### Crystals of three elements, calculated formation energy and volume per atom

Below are the formation energy and volume per atom of 11 crystals of three elements. The values come from PBE calculations done in VASP 6.6.1, not from measurement. No calculation was needed for the mean atomic mass, which is given by the formula.

```
crystal            formation energy (eV/atom)  mean atomic mass (u)  volume per atom (Å³)
HoFeB4 (Pbam)                          -0.631                  44.0                   9.3
GeSiC2 (P-4m2)                          0.059                  31.2                  11.3
ZnGeO3 (Cm)                            -1.413                  37.2                  11.5
Zr3Si3N8 (C2)                          -1.139                  33.6                  12.1
HfTiC (R3m)                            -0.679                  79.5                  14.8
ScBiO3 (Pmm2)                          -2.205                  60.4                  15.3
La3LuO6 (P3m1)                         -3.449                  68.8                  15.6
Cu2AgSn (P2_1/m)                        0.042                  88.4                  16.3
TaNbAl2 (I4/mmm)                       -0.258                  82.0                  16.8
Pr6Mn23Bi (Fm-3m)                       0.264                  77.3                  18.4
Na3SbSe3 (P2_13)                       -0.839                  61.1                  26.8
```

- Sorting by the formation energy does not put the mean atomic mass in any recognisable order here.
- Of all entries, Pr6Mn23Bi has the highest formation energy (0.264 eV/atom), while La3LuO6 has the lowest (-3.449 eV/atom).
- The 3 crystals that contain oxygen have a mean formation energy of -2.356 eV/atom, the others one of -0.398 eV/atom.